Below are the density of states near the Fermi level, Fermi velocity and lattice parameter a of 15 crystals with the Heusler structure. All values were calculated with WC in SIESTA 5.4.2.

```
crystal  DOS within 0.2 eV of the Fermi level (states/eV per atom)  mean Fermi velocity (×10⁵ m/s)   a (Å)
AlNi2Mo                                                        0.8                            3.23  5.8628
MnTlNi2                                                        0.7                            4.63  6.0352
MnInNi2                                                        0.7                            4.66  5.9703
AlNi2W                                                         0.7                            4.00  5.8691
AuPd2Ge                                                        0.6                            6.14  6.3021
CuAu2Bi                                                        0.5                            8.09  6.6952
LiPdSn2                                                        0.5                            7.93  6.7246
MgNi2Sb                                                        0.4                            5.98  6.1336
Mg2PdPt                                                        0.4                            8.01  6.3011
ZrInCu2                                                        0.3                            6.92  6.3548
Cu2PdSn                                                        0.3                            9.89  6.1601
HfZnCu2                                                        0.3                            6.17  6.0682
Mg2ZnPd                                                        0.3                           11.50  6.3830
CuAu2Sn                                                        0.3                            9.46  6.5216
Cu2AgSn                                                        0.2                           12.61  6.2670
```

Of all entries, the lattice parameter a was largest for LiPdSn2 (6.7246 Å) and smallest for AlNi2Mo (5.8628 Å). Where the Fermi velocity was higher, the lattice parameter a was usually larger too. This did not hold for Cu2AgSn and LiPdSn2. Cu2AgSn had a higher Fermi velocity (12.61 ×10⁵ m/s, against 7.93 ×10⁵ m/s for LiPdSn2), and yet its lattice parameter a was smaller: 6.2670 Å against 6.7246 Å. A further exception appeared when Cu2PdSn was compared with ZrInCu2. Despite the higher Fermi velocity of Cu2PdSn (9.89 ×10⁵ m/s, against 6.92 ×10⁵ m/s for ZrInCu2), the lattice parameter a of Cu2PdSn came out smaller: 6.1601 Å for Cu2PdSn and 6.3548 Å for ZrInCu2. For the crystals that contain nickel, 5 in all, the mean lattice parameter a came to 5.9742 Å. The others averaged 6.3778 Å.